Crystals that contain nickel: degree of spin polarisation near the Fermi level and maximum atomic spin moment

For this exercise I calculated the degree of spin polarisation near the Fermi level and maximum atomic spin moment of 10 crystals that contain nickel with r2SCAN, running VASP, and collected the results in the table below. All calculations start from structures relaxed with another method, PBE. The mean atomic mass column is taken from the formula, not from the calculations.

| crystal | structure | degree of spin polarisation (%) | mean atomic mass (u) | max. spin moment of an atom (μB) |
|---|---|---|---|---|
| FeNi4Cu2Pt | P4mm | 53.76 | 76.6 | 3.2 |
| Ni3Pt2 | I4/mmm | 67.57 | 113.2 | 0.8 |
| Ni4HCl | P2/m | 84.09 | 45.2 | 0.7 |
| Co2NiRu3 | P-3m1 | 26.09 | 80.0 | 1.9 |
| Fe2Ni | I4/mmm | 59.16 | 56.8 | 2.8 |
| CoNiCu | P3m1 | 67.67 | 60.4 | 1.9 |
| Ni5Pt | P2/m | 71.89 | 81.4 | 0.8 |
| Fe3Ni3Si2 | Pmmm | 15.22 | 50.0 | 2.6 |
| NiPd | C2/m | 76.73 | 82.6 | 0.9 |
| MnNi2Pd | P4mm | 65.37 | 69.7 | 3.9 |

Crystals with a larger maximum atomic spin moment mostly have a lower degree of spin polarisation near the Fermi level. There are exceptions, such as MnNi2Pd and Co2NiRu3: MnNi2Pd has the larger maximum atomic spin moment (3.9 μB against 1.9 μB), yet its degree of spin polarisation near the Fermi level is higher (65.37 % against 26.09 %). The 3 crystals that contain iron have a mean degree of spin polarisation near the Fermi level of 42.71 %. For the others the mean is 65.63 %.